This table lists the density of states near the Fermi level and work function of 13 films that contain copper. The values were calculated with PBEsol in VASP. Before these calculations, all structures were relaxed with PBE.

| crystal | crystal structure | film | DOS within 0.2 eV of the Fermi level (states/eV per atom) | work function (eV) |
|---|---|---|---|---|
| TiCu(101) | P4/nmm | 8.3 Å | 1.0 | 4.346 |
| GaCoCuAs(010) | Pmn2_1 | 17.3 Å | 0.5 | 4.510 |
| NiCuIrRu(110) | Pmm2 | 4.4 Å | 1.4 | 5.124 |
| YCu(110) | CsCl type | 14.7 Å | 0.8 | 3.302 |
| TiCu2Mo(100) | Pmn2_1 | 8.8 Å | 0.9 | 4.596 |
| CdCu2Sn(11-20) | P-6m2 | 6.3 Å | 0.5 | 4.381 |
| NiCu5(010) | C2/m | 7.2 Å | 0.4 | 4.695 |
| Al2NiCu(110) | P4/mmm | 8.3 Å | 0.4 | 4.780 |
| Cu3Sn(0001) | P6_3/mmc | 8.6 Å | 0.3 | 4.513 |
| CuO(101) | P4_2/mmc | 5.1 Å | 0.7 | 5.707 |
| Zn2CuAg(110) | – | 8 Å, Ag at the surface | 0.4 | 4.549 |
| CuS2(100) | Pnnm | 11.8 Å | 0.5 | 5.246 |
| Cu2AgSn(100) | P2_1/m | 10.0 Å | 0.4 | 4.388 |

Among these crystals, the density of states near the Fermi level is highest for NiCuIrRu(110), with 1.4 states/eV per atom. It is lowest for Cu3Sn(0001), with 0.3 states/eV per atom. The work function does not show a clear connection to the density of states near the Fermi level here. I split the table into two groups. The 3 crystals that contain tin have a mean density of states near the Fermi level of 0.4 states/eV per atom. For the rest, the mean is 0.7 states/eV per atom.